Calculated values of formation energy, mean nearest-neighbour distance and density are tabulated for 14 crystals that contain niobium. The method is SevenNet-l3i5 and the program SevenNet 0.13.0. The mean atomic mass is fixed by the formula and is not an output of the calculations.

```
crystal	structure	formation energy (eV/atom)	mean nearest-neighbour distance (Å)	mean atomic mass (u)	density (g/cm³)
TaNb3Ge4Bi2Sb2	I4mm	-0.2011	2.79	117.64	9.714
NbMnFe4	P-6m2	-0.0752	2.47	61.87	8.149
Sr2ScNbO6	I4/m	-3.0844	2.15	40.91	5.014
Zr2NbO6	I4/mmm	-2.9050	2.21	41.26	6.131
ScNbFeRu	P4mm	-0.3155	2.68	73.69	7.868
LaScNb2O8	I-4	-2.9871	1.98	41.47	5.327
Rb3NbO8	I-42m	-1.3530	1.90	39.78	3.696
TaNbO5	Amm2	-2.6774	1.95	50.55	5.872
Nb2CN	P-6m2	-0.7647	2.23	52.96	7.763
NbWCN	Pmm2	-0.4605	2.20	75.69	11.548
ZrHf2NbO8	C222	-3.1778	2.06	55.76	6.497
HfNbMo2N4	P3m1	-0.7892	2.15	64.92	10.082
Nb3Sb	Pm-3n	-0.2703	2.73	100.12	8.872
TaNb2P3	Amm2	-1.0071	2.55	76.61	7.932
```

The mean nearest-neighbour distance ranges from 1.90 Å for Rb3NbO8 to 2.79 Å for TaNb3Ge4Bi2Sb2. The mean atomic mass and the mean nearest-neighbour distance tend to rise together. The tendency does not hold for ZrHf2NbO8 and Zr2NbO6. Although ZrHf2NbO8 has the higher mean atomic mass of the two (55.76 u, 41.26 u), its mean nearest-neighbour distance of 2.06 Å is smaller than the 2.21 Å of Zr2NbO6. Whether each of these crystals can be made is not something such calculations reveal, and some are known only on paper.